**Computed maximum lasting d-shell moment and quasiparticle mass enhancement of crystals that contain cobalt**

The values of maximum lasting d-shell moment and quasiparticle mass enhancement below were calculated, not measured. They cover 15 crystals that contain cobalt and were obtained with PBEsol+DMFT in w2dynamics. These calculations start from structures already relaxed with PBEsol. The DMFT results are for the paramagnetic state at 600 K. The mean atomic mass comes directly from the formula, not from the calculations.

```
crystal	mean atomic mass (u)	max. lasting moment of a d shell (μB)	mass enhancement
LiCo2Si (Heusler)	38.22	0.1	1.37
NbCo2 (cubic Laves)	70.26	0.2	1.39
CdCo6Cu2Si3 (Cmmm)	56.45	0.2	1.48
CdCo6Hg2Si3 (Cmmm)	79.29	0.2	1.49
FeCo3B4 (Pm)	34.49	0.6	1.60
FeCo3Si2 (P3m1)	48.14	1.0	2.24
CoNi (R-3m)	58.81	0.9	2.25
Co3As (Pm-3n)	62.93	0.7	2.25
CoNi2 (P-3m1)	58.77	1.0	2.32
Fe3Co4Ni (P-6m2)	57.74	1.4	2.48
CoNi7 (Fm-3m)	58.72	1.4	2.53
CoPt (P4/mmm)	127.01	1.2	2.72
Fe3Co5 (I4/mmm)	57.78	1.6	2.73
CoCu (Amm2)	61.24	1.1	2.83
CoAg (R-3m)	83.40	1.5	5.72
```

The largest maximum lasting d-shell moment belongs to Fe3Co5. The smallest belongs to LiCo2Si. On the whole, the maximum lasting d-shell moment follows the quasiparticle mass enhancement upward. One exception involves CoCu and Fe3Co4Ni. Of the two, CoCu has the larger quasiparticle mass enhancement, 2.83 to 2.48. Its maximum lasting d-shell moment, at 1.1 μB, is smaller than the 1.4 μB of Fe3Co4Ni. The 4 crystals that contain silicon have a mean maximum lasting d-shell moment of 0.4 μB. The others average 1.1 μB.